### The net spin moment per atom and density of states near the Fermi level of crystals that contain hafnium

Below are calculated values for 6 crystals that contain hafnium. The table gives the net spin moment per atom and density of states near the Fermi level, computed with LDA in GPAW 26.7.0. The calculations do not give the mean atomic mass. It is derived from the formula of each crystal.

| crystal | net moment per atom (μB) | DOS within 0.2 eV of the Fermi level (states/eV per atom) | mean atomic mass (u) |
|---|---|---|---|
| HfTi2CrN4 (P2/m) | 0.136 | 0.431 | 47.8 |
| HfTiVO6 (P3m1) | 0.111 | 0.315 | 41.5 |
| HfTiNbO6 (P3m1) | 0.109 | 0.471 | 46.1 |
| Hf3VN4 (P4/mmm) | 0.015 | 0.506 | 80.3 |
| HfCu (CsCl type) | 0.000 | 1.363 | 121.0 |
| HfCrC2 (R-3m) | 0.000 | 0.500 | 63.6 |

Crystals with a higher density of states near the Fermi level mostly have a smaller net spin moment per atom. HfTi2CrN4 and HfTiVO6 break the tendency. With 0.431 states/eV per atom, HfTi2CrN4 has a higher density of states near the Fermi level than HfTiVO6, which has 0.315 states/eV per atom. Yet the net spin moment per atom of HfTi2CrN4, 0.136 μB, is larger than that of HfTiVO6, 0.111 μB. The mean net spin moment per atom is 0.119 μB for the 3 crystals that contain titanium, and 0.005 μB for the others. Calculations of this kind do not tell us whether each crystal can be made. Some of them exist only on paper.